**Maximum gap near the Fermi level and substitution energy: aluminium-doped crystals**

Below are 9 aluminium-doped crystals, each with its maximum gap near the Fermi level and substitution energy as calculated with r2SCAN in the unnamed plane-wave code.

```
crystal	crystal structure	defect	max. gap near the Fermi level (eV)	substitution energy (eV)
ScZrAgSe4	Imma	Al-doped, cell of 28 atoms	0.6	2.9
MgZnSe2	R3m	Al-doped, cell of 28 atoms	2.1	1.2
Si3Ge	P2/m	Al-doped, cell of 32 atoms	0.5	0.8
NaSnP	P6_3mc	Al-doped, cell of 24 atoms	0.4	0.2
Mg3ZnO4	P2/m	Al-doped, cell of 32 atoms	3.4	-0.7
Ga2SeS2	I4_1md	Al-doped, cell of 30 atoms	2.9	-1.0
Ga2S3	Cc	Al-doped, cell of 40 atoms	2.4	-1.1
CdCu2GeSe4	I-42m	Al-doped, cell of 32 atoms	0.3	-1.6
InCuO2	R-3m	Al-doped, cell of 28 atoms	0.8	-3.3
```

Sorting by substitution energy does not bring the maximum gap near the Fermi level into any clear order.

The defects are neutral, and their energies are for atoms exchanged with the pure elements.